### Calculated Poisson's ratio, longitudinal speed of sound, Debye temperature and estimated Vickers hardness for crystals that contain silicon

Here are 12 crystals that contain silicon. For each one we give the Poisson's ratio, longitudinal speed of sound, Debye temperature and estimated Vickers hardness, calculated with GFN1-xTB in tblite.

| crystal | structure | Poisson's ratio | longitudinal speed of sound (km/s) | elastic Debye temperature (K) | estimated Vickers hardness (GPa) |
|---|---|---|---|---|---|
| Si3GeC4 | P-43m | 0.226 | 9.97 | 866.71 | 19.67 |
| Si7SnC8 | Pm | 0.239 | 9.92 | 849.12 | 18.90 |
| Si3Ge7 | Cm | 0.287 | 5.44 | 344.76 | 5.59 |
| Si6GeSn | Cm | 0.296 | 6.51 | 408.09 | 5.96 |
| SiGe8Sn | Cm | 0.299 | 4.82 | 294.45 | 4.91 |
| Si3Ge3SnC | Pmm2 | 0.305 | 5.54 | 359.40 | 5.83 |
| Si3Ge5Sn2 | R3m | 0.307 | 4.87 | 293.10 | 4.56 |
| Si10GeSn5 | P2 | 0.320 | 5.01 | 296.50 | 4.05 |
| SiGe7 | Amm2 | 0.325 | 4.78 | 276.93 | 3.95 |
| Si2GeSn3 | P3m1 | 0.355 | 4.46 | 234.25 | 3.28 |
| SiSn | P6_3mc | 0.356 | 4.52 | 237.12 | 3.05 |
| SiSn5 | P-3m1 | 0.377 | 3.82 | 179.97 | 2.35 |

Compare the estimated Vickers hardness with the Poisson's ratio. On the whole, a higher estimated Vickers hardness comes with a lower Poisson's ratio. Take Si6GeSn and Si3Ge7. The estimated Vickers hardness of Si6GeSn is higher, 5.96 GPa against 5.59 GPa. But its Poisson's ratio is higher, 0.296 against 0.287. The mean Poisson's ratio is 0.257 for the 3 crystals that contain carbon. It is 0.325 for all the others. The Poisson's ratio spans a range from 0.226 for Si3GeC4 to 0.377 for SiSn5.